Crystals of the WC type: lattice parameter c, volume per atom and formation energy from calculation

Using VASP, the lattice parameter c, volume per atom and formation energy of the 8 crystals of the WC type collected in this table were computed with optB88-vdW.

| crystal | c (Å) | volume per atom (Å³) | formation energy (eV/atom) |
|---|---|---|---|
| LuTe | 3.9927 | 27.793 | −1.12 |
| ZrTe | 3.8991 | 24.405 | −0.91 |
| TiTe | 3.6557 | 21.493 | −0.64 |
| CdS | 3.4516 | 21.375 | −0.46 |
| NbP | 3.3454 | 16.170 | −1.00 |
| TaP | 3.3415 | 16.058 | −0.92 |
| WP | 3.2213 | 14.804 | −0.36 |
| MoP | 3.2044 | 14.707 | −0.63 |

Sorting the crystals by lattice parameter c gives exactly the same order as sorting them by volume per atom. Of all entries, MoP has the smallest lattice parameter c at 3.2044 Å, whereas LuTe reaches 3.9927 Å, the largest lattice parameter c listed.